Table of density, minimum direct gap, formation energy and effective hole mass for crystals that contain scandium

The table below lists the density, minimum direct gap, formation energy and effective hole mass of 12 crystals that contain scandium, all calculated with r2SCAN in the unnamed code.

| crystal | structure | density (g/cm³) | minimum direct gap (eV) | formation energy (eV/atom) | hole mass (mₑ) |
|---|---|---|---|---|---|
| YScAl2O6 | I-42m | 4.867 | 3.476 | -3.4954 | 1.1 |
| LuScNb2O8 | I-4m2 | 5.470 | 4.064 | -3.2323 | 1.4 |
| ScAlIn2O6 | R3 | 5.832 | 3.680 | -2.6443 | 1.6 |
| ScPb2SbO6 | P4/mmm | 8.404 | 2.775 | -2.0058 | 0.6 |
| SrSc2TiO6 | P4/mmm | 4.266 | 0.406 | -2.7714 | 0.8 |
| YSc2N3 | C2/m | 4.896 | 1.125 | -2.0683 | 0.4 |
| ScInCu2O4 | P-3m1 | 5.524 | 1.565 | -1.9622 | 2.7 |
| Sc2GeTe | I-42d | 3.762 | 0.717 | -0.6913 | 0.9 |
| ScGa2InS6 | Imm2 | 3.792 | 0.564 | -1.0348 | 0.4 |
| Sc2AlIn2N5 | R-3m | 6.147 | 2.355 | -1.0509 | 0.7 |
| ScGa2InS6 | P-3m1 | 3.902 | 0.370 | -1.0134 | 0.2 |
| Sc2AlBiO6 | P-6m2 | 5.440 | 2.323 | -2.7486 | 0.9 |

Of all the crystals here, ScPb2SbO6 has the highest density (8.404 g/cm³), while Sc2GeTe has the lowest (3.762 g/cm³). There is a general tendency in the table for the minimum direct gap to increase as the density increases. Not every pair follows the trend. Compare ScInCu2O4 and YScAl2O6: the density is 5.524 g/cm³ for ScInCu2O4 and 4.867 g/cm³ for YScAl2O6, while the minimum direct gap is 1.565 eV and 3.476 eV, so here the minimum direct gap is smaller for the crystal whose density is higher. Grouping the crystals gives the following means for the density: 5.686 g/cm³ for the 7 that contain oxygen, and 4.500 g/cm³ for the remainder. Although the density of YScAl2O6 (4.867 g/cm³) is close to that of YSc2N3 (4.896 g/cm³), the minimum direct gap is 3.476 eV for YScAl2O6 and 1.125 eV for YSc2N3.